## Density of states near the Fermi level, surface energy and work function of films with (110) faces

Calculations with PBEsol in VASP give the density of states near the Fermi level, surface energy and work function of 7 films with (110) faces, collected in the table below.

| crystal | crystal structure | film | DOS within 0.2 eV of the Fermi level (states/eV per atom) | surface energy (J/m²) | work function (eV) |
|---|---|---|---|---|---|
| TiRuO4(110) | I4_1md | 9.3 Å | 0.589 | 1.347 | 6.33 |
| Pd(110) | fcc | 16.4 Å | 2.203 | 2.084 | 4.97 |
| HfW(110) | CsCl type | 7.0 Å | 1.339 | 2.385 | 4.66 |
| LiGa2Ir(110) | Heusler | 8.5 Å | 0.401 | 1.159 | 4.11 |
| TiTaC(110) | Imma | 8.7 Å | 0.643 | 2.337 | 4.09 |
| Zr4TaC5(110) | I4/mmm | 6.9 Å | 0.160 | 1.735 | 3.75 |
| HfTi2N3(110) | I4/mmm | 6.5 Å | 0.365 | 1.525 | 2.65 |

By and large, the larger the work function, the higher the density of states near the Fermi level. The tendency has exceptions, among them TiRuO4(110) and HfW(110). Although the work function of TiRuO4(110) is larger, at 6.33 eV against 4.66 eV, its density of states near the Fermi level is lower: 0.589 states/eV per atom against 1.339 states/eV per atom. Looking at density of states near the Fermi level alone, Pd(110) leads with 2.203 states/eV per atom, and Zr4TaC5(110) trails with 0.160 states/eV per atom.